For 10 crystals that contain magnesium, we calculated the mean nearest-neighbour distance and formation energy with PET-OMat-S, using UPET. The results are collected in the table that follows.

```
crystal      structure  mean nearest-neighbour distance (Å)  formation energy (eV/atom)
Mg2ScTa           Pmm2                                 2.95                        0.25
Mg5Al             P2/m                                 3.05                        0.02
LaMg2         P6_3/mmc                                 3.22                       -0.11
YMgAl            P-62m                                 2.95                       -0.19
Mg3Pd3As4        P-43m                                 2.57                       -0.31
MgSiP2          Pna2_1                                 2.33                       -0.43
Mg4ZnCd3Te8        R3m                                 2.79                       -0.67
MgSiN2             R3m                                 1.80                       -0.88
MgCdS2              Cm                                 2.49                       -1.03
Mg2SeS            Ima2                                 2.50                       -1.33
```

The formation energy and the mean nearest-neighbour distance are broadly linked, in that crystals with a higher formation energy mostly show a larger mean nearest-neighbour distance. One exception is Mg2ScTa. Its formation energy of 0.25 eV/atom is higher than the -0.11 eV/atom of LaMg2, but its mean nearest-neighbour distance, at 2.95 Å, is smaller than that of LaMg2, at 3.22 Å. No crystal here exceeds Mg2ScTa in formation energy, which reaches 0.25 eV/atom, and none falls below Mg2SeS, at -1.33 eV/atom.